We calculated the maximum atomic spin moment and gap between filled and empty levels of 11 point defects in crystals that contain oxygen with MS2. The calculations were run in GPAW. The results are in the table. The structures used here come from an earlier relaxation with PBE.

| crystal | crystal structure | defect | max. spin moment of an atom (μB) | gap between filled and empty levels (eV) |
|---|---|---|---|---|
| ZnSnO3 | R32 | N-doped, cell of 40 atoms | 0.27 | 1.02 |
| HfTiO4 | Pmma | 12.5% N | 0.29 | 0.00 |
| Ta2O5 | Cmmm | 20% N | 0.25 | 0.00 |
| SrCu2O2 | I4_1/amd | N-doped, cell of 30 atoms | 0.16 | 0.24 |
| Mg2NbAlO6 | R3 | 25% Au | 0.48 | 0.00 |
| RbClO3 | R3m | 25% Sr | 0.08 | 0.37 |
| Cd2Sn3O8 | C2/m | Cd-on-Sn antisite (site 2 of 2), cell of 26 atoms | 0.25 | 0.30 |
| Li2NiW2O8 | P-1 | O vacancy (next to 2 Li, 1 Ni and 1 W), cell of 25 atoms | 1.66 | 0.00 |
| SiO2 | I-42d | Si vacancy, +1% biaxial strain in the (001) plane, cell of 23 atoms | 0.52 | 1.51 |
| BeO | wurtzite | 12.5% Li, +2.4% biaxial strain in the (0001) plane | 0.17 | 0.00 |
| HgSO4 | – | Ga-doped, sheet, cell of 24 atoms | 0.41 | 0.54 |

Looking at the gap between filled and empty levels and the maximum atomic spin moment together, we find no clear relation between them.